## Results for films with (010) faces that contain oxygen: minimum direct gap and ionisation energy

This table lists the minimum direct gap and ionisation energy of 19 films with (010) faces that contain oxygen, as calculated with PBEsol in SIESTA. Relaxation of the structures had been done with PBE in advance.

```
crystal,crystal structure,film,minimum direct gap (eV),ionisation energy (eV)
YTaO4(010),C2/c,5.5 Å,3.98,6.9
Sc2TiSiO7(010),Cm,13.1 Å,3.71,6.2
ZrHfO4(010),Pc,15.9 Å,3.70,7.1
TiO2(010),Pbca,4.6 Å,3.36,8.0
Li2ZrO3(010),C2/c,9.1 Å,3.08,5.4
Si2N2O(010),Cmc2_1,11.1 Å,3.07,6.6
Ba2LaNbO6(010),C2/m,12.3 Å,2.94,4.7
SiGeO4(010),P2_1/c,10.9 Å,2.58,8.2
ZrTiO4(010),P2_12_12,7.7 Å,2.57,6.3
HfSnO4(010),Cmmm,6.9 Å,2.43,7.5
TaNbO5(010),Cm,5.8 Å,2.41,6.1
Ba2LaTaO6(010),C2/m,9.2 Å,2.32,4.7
Sr2ZnWO6(010),P2_1/c,8.5 Å,2.16,5.4
Sc2TaNbO8(010),Cmmm,10.4 Å,1.84,7.0
Ta2O5(010),Pmmn,19.7 Å,1.80,5.5
GeSnO4(010),P2_1/c,7.0 Å,1.50,7.9
TiSiO4(010),Cmmm,12.7 Å,1.06,7.6
Mg3CdO4(010),C2/m,6.2 Å,0.93,4.5
In2O3(010),Pbcn,5.6 Å,0.55,6.2
```

Minimum direct gap shows no clear dependence on ionisation energy here. The ionisation energy of TiO2(010) is 8.0 eV, close to the 7.9 eV of GeSnO4(010), yet the minimum direct gap is 3.36 eV against 1.50 eV. With 3.98 eV, YTaO4(010) has the largest minimum direct gap listed, while In2O3(010) has the smallest at 0.55 eV.